Results on effective hole mass, maximum zone-centre phonon frequency without LO shift and minimum optical phonon frequency for crystals of space group P-4m2

Below are the effective hole mass, maximum zone-centre phonon frequency without LO shift and minimum optical phonon frequency of 14 crystals of space group P-4m2. All values come from PBEsol calculations run in VASP.

| crystal | hole mass (mₑ) | max. phonon at Γ, no LO shift (cm⁻¹) | min. optical phonon at Γ (cm⁻¹) |
|---|---|---|---|
| GaInAsP | 0.075 | 339.01 | 46.97 |
| Al2Ga2SbAs3 | 0.128 | 369.32 | 58.25 |
| GaBN2 | 0.539 | 934.60 | 337.12 |
| CdPbSe2 | 0.635 | 160.65 | 30.70 |
| ZrTiPd2Sn2 | 0.752 | 226.60 | 100.37 |
| NbBiO4 | 0.760 | 578.02 | −199.86 |
| ZrTiCo2As2 | 1.099 | 297.69 | 141.83 |
| ZrTiCo2Bi2 | 1.149 | 250.99 | 72.30 |
| ZrTiCo2Sb2 | 1.169 | 266.58 | 107.85 |
| ScBN2 | 1.296 | 785.24 | 216.29 |
| SnSiO4 | 1.488 | 781.85 | 88.11 |
| KLiSnN2 | 1.844 | 554.41 | 90.22 |
| ScAlN2 | 1.856 | 652.74 | 268.62 |
| CsRbMgSe2 | 2.285 | 245.42 | 46.32 |

As far as this table goes, knowing the effective hole mass says little about the minimum optical phonon frequency. No steady trend in effective hole mass appears down the group in ZrTiCo2As2 1.099 mₑ, ZrTiCo2Sb2 1.169 mₑ, ZrTiCo2Bi2 1.149 mₑ.

In the phonon table, negative frequencies stand for imaginary ones. Where they appear, the structure is not stable in this form.